The 17 crystals that contain iron in the table come with their density of states near the Fermi level and Fermi velocity. These are vdW-DF-C09 results from SIESTA. Structure relaxation was done separately, with PBEsol. The mean atomic mass follows directly from each formula.

```
crystal             mean atomic mass (u)  DOS within 0.2 eV of the Fermi level (states/eV per atom)  mean Fermi velocity (×10⁵ m/s)
FeNiB2 (Amm2)                         34                                                      0.466                           2.897
Ti2MnFe (P4/mmm)                      52                                                      0.667                           3.871
V2MnFe (P4/mmm)                       53                                                      0.950                           2.534
MnFeNi (P3m1)                         56                                                      1.261                           2.835
FeNi (C2/m)                           57                                                      0.863                           3.014
FeCo (WC type)                        57                                                      1.692                           2.592
FeCoNi2 (F-43m)                       58                                                      1.124                           2.222
GaFe3 (Fm-3m)                         59                                                      0.810                           2.608
MnFeCoPd (P4mm)                       69                                                      1.161                           2.109
Nb2MnFe (P4/mmm)                      74                                                      0.794                           3.318
MnFeMo2 (P4/mmm)                      76                                                      1.177                           2.534
FePd (P3m1)                           81                                                      1.012                           2.791
FePd (R-3m)                           81                                                      0.829                           3.933
FeCoNiPt (P2/m)                       92                                                      0.881                           3.285
Ta2MnFe (P4/mmm)                     118                                                      0.660                           3.697
FeW3 (R-3m)                          152                                                      0.778                           4.618
FePt3 (Cu3Au type)                   160                                                      1.127                           3.135
```

The Fermi velocity ranges from 2.109 ×10⁵ m/s for MnFeCoPd to 4.618 ×10⁵ m/s for FeW3. Where the Fermi velocity is higher, the density of states near the Fermi level is usually lower. Compare FePd (R-3m) (Fermi velocity 3.933 ×10⁵ m/s, density of states near the Fermi level 0.829 states/eV per atom) with FeNiB2 (Fermi velocity 2.897 ×10⁵ m/s, density of states near the Fermi level 0.466 states/eV per atom). Here the crystal with the higher Fermi velocity has the higher density of states near the Fermi level.